Electron affinity and band gap of films with (110) faces

The electron affinity and band gap shown for these 14 films with (110) faces are calculated values, obtained with r2SCAN in VASP.

\begin{tabular}{lrrrr}
\hline
crystal & crystal structure & film & electron affinity (eV) & band gap (eV) \\
\hline
IrO2(110) & I4\_1/amd & 5.5 Å & 5.483 & 0.32 \\
AlSb(110) & zinc blende & 6.6 Å & 4.867 & 0.29 \\
Zn3SO2(110) & Cmc2\_1 & 15.3 Å & 4.487 & 2.10 \\
AlAs(110) & zinc blende & 10.1 Å & 4.453 & 1.17 \\
Ge2N2O(110) & Cmc2\_1 & 4.9 Å & 4.451 & 2.39 \\
InSb(110) & zinc blende & 6.9 Å & 4.355 & 0.45 \\
Nb2O5(110) & C2/m & 11.0 Å & 4.196 & 2.77 \\
SiGeO4(110) & C222\_1 & 5.0 Å & 3.767 & 5.01 \\
SiO2(110) & rutile & 8.9 Å & 3.700 & 4.39 \\
ZnSe(110) & zinc blende & 8.0 Å & 3.559 & 2.43 \\
NaNO2(110) & Imm2 & 15.2 Å & 3.230 & 2.76 \\
CuI(110) & zinc blende & 14.8 Å & 2.882 & 1.94 \\
HfO2(110) & I4\_1/amd & 7.0 Å & 2.196 & 3.98 \\
KCl(110) & rock salt & 11.0 Å & 0.934 & 5.11 \\
\hline
\end{tabular}

A larger band gap generally goes with a smaller electron affinity here, although individual crystals may not follow it. Nb2O5(110) and CuI(110) do not fit the pattern. The band gap of Nb2O5(110), 2.77 eV, is larger than that of CuI(110), 1.94 eV, but its electron affinity is larger: 4.196 eV versus 2.882 eV. Compare SiGeO4(110) and KCl(110): nearly equal in band gap (5.01 eV and 5.11 eV), they differ clearly in electron affinity (3.767 eV and 0.934 eV).